Computed electronic permittivity and mean nearest-neighbour distance of crystals that contain chlorine

Calculations with PBEsol in VASP yield the electronic permittivity and mean nearest-neighbour distance for 15 crystals that contain chlorine. These values make up the table.

| crystal | electronic relative permittivity | mean nearest-neighbour distance (Å) |
|---|---|---|
| Na2GaH4ClO4 (P4/nmm) | 2.517 | 1.39 |
| Li4BN2Cl (P4/mmm) | 2.506 | 1.87 |
| Li6BrClO2 (P4/mmm) | 3.471 | 2.10 |
| BaBiClO2 (Cmcm) | 4.306 | 2.50 |
| Mg4AsBrCl4 (Amm2) | 3.645 | 2.51 |
| Li4BrCl3 (Pm-3m) | 3.195 | 2.58 |
| NaLi3Cl4 (Pm-3m) | 2.902 | 2.62 |
| KAgCl2 (Cm) | 2.827 | 2.64 |
| KAg2Cl3 (Immm) | 4.091 | 2.70 |
| CsKSnCl6 (F-43m) | 2.970 | 2.70 |
| LaYCl6 (P-6) | 3.969 | 2.83 |
| Ca3SbCl3 (Pm-3m) | 4.769 | 2.94 |
| Sr2PCl (R-3m) | 5.587 | 3.02 |
| Cs4Cl3F (Pm-3m) | 2.447 | 3.37 |
| Cs2BrCl (P4/mmm) | 3.073 | 3.61 |

Within this set, knowing the electronic permittivity of a crystal says little about its mean nearest-neighbour distance. The mean nearest-neighbour distance is largest for Cs2BrCl (3.61 Å). It is smallest for Na2GaH4ClO4 (1.39 Å).